## Volume per atom, formation energy and density of states near the Fermi level in a set of crystals of space group R3m

This table presents the volume per atom, formation energy and density of states near the Fermi level of 11 crystals of space group R3m. The values were computed with PBEsol using Quantum ESPRESSO 7.5. The mean atomic mass is not a result of the calculations but follows directly from the chemical formula.

<table>
<tr><th>crystal</th><th>volume per atom (Å³)</th><th>formation energy (eV/atom)</th><th>mean atomic mass (u)</th><th>DOS within 0.2 eV of the Fermi level (states/eV per atom)</th></tr>
<tr><td>Ga2SbP</td><td>24.169</td><td>-0.183</td><td>73</td><td>0.04</td></tr>
<tr><td>Si3GeC4</td><td>10.889</td><td>0.575</td><td>26</td><td>0.10</td></tr>
<tr><td>GePb5C4</td><td>20.656</td><td>1.313</td><td>116</td><td>0.19</td></tr>
<tr><td>Ge2Pb5C3</td><td>22.608</td><td>1.083</td><td>122</td><td>0.28</td></tr>
<tr><td>Hf5AlSiC3</td><td>15.069</td><td>-0.861</td><td>98</td><td>0.31</td></tr>
<tr><td>ZrHf2TiN4</td><td>10.982</td><td>-1.938</td><td>69</td><td>0.31</td></tr>
<tr><td>Hf3VWC5</td><td>11.055</td><td>-0.688</td><td>83</td><td>0.33</td></tr>
<tr><td>Zr2Ti2CN3</td><td>10.754</td><td>-1.680</td><td>42</td><td>0.34</td></tr>
<tr><td>ZrNbPb2O6</td><td>13.841</td><td>-2.288</td><td>69</td><td>0.38</td></tr>
<tr><td>ZrSi3Ge2C2</td><td>14.849</td><td>0.086</td><td>43</td><td>0.39</td></tr>
<tr><td>Ni3Cu3Sn2</td><td>13.089</td><td>-0.068</td><td>76</td><td>0.45</td></tr>
</table>

Among the crystals in the table, Ga2SbP has the largest volume per atom, at 24.169 Å³, while Zr2Ti2CN3 has the smallest, at 10.754 Å³. As a rule, those crystals whose mean atomic mass is higher also have a volume per atom that is larger.

An exception is Hf5AlSiC3 compared with Ga2SbP. Its mean atomic mass is higher: 98 u versus 73 u. Its volume per atom is smaller: 15.069 Å³ versus 24.169 Å³. Those 3 crystals in the table that contain lead average 19.035 Å³ in volume per atom, while the others average 13.857 Å³.